### Films with (110) faces and their calculated mean nearest-neighbour distance and density of states at the Fermi level

This table covers 11 films with (110) faces. For each crystal it gives the mean nearest-neighbour distance and density of states at the Fermi level. The values come from calculations with PBEsol, run in the unnamed code.

```
crystal       crystal structure                   film  mean nearest-neighbour distance (Å)  DOS at the Fermi level (states/eV per atom)
La3PTe2(110)             I4/mmm                  6.3 Å                               2.9699                                         0.66
ScTaRu2(110)            Heusler                 11.1 Å                               2.6356                                         0.75
MoSi2(110)               I4/mmm                 11.3 Å                               2.5442                                         0.34
TaNbSe8(110)               P422                 16.7 Å                               2.5032                                         0.31
GeSe2(110)                 Pa-3                  7.2 Å                               2.4326                                         0.35
Ge3Se5S(110)                  –  7 Å, S at the surface                               2.3843                                         0.35
Ni(110)                     fcc                  9.8 Å                               2.3815                                         1.71
MnFe2Co(110)             P4/mmm                  3.9 Å                               2.3523                                         1.50
Zr2CN(110)               P4/mmm                  6.9 Å                               2.2507                                         0.29
TiN(110)              rock salt                  5.9 Å                               1.9966                                         0.46
Ti2N(110)              I4_1/amd                 10.2 Å                               1.9965                                         0.76
```

The density of states at the Fermi level does not follow the mean nearest-neighbour distance in any clear way here. Ni(110) has the highest density of states at the Fermi level in the table, at 1.71 states/eV per atom. Zr2CN(110) has the lowest, at 0.29 states/eV per atom.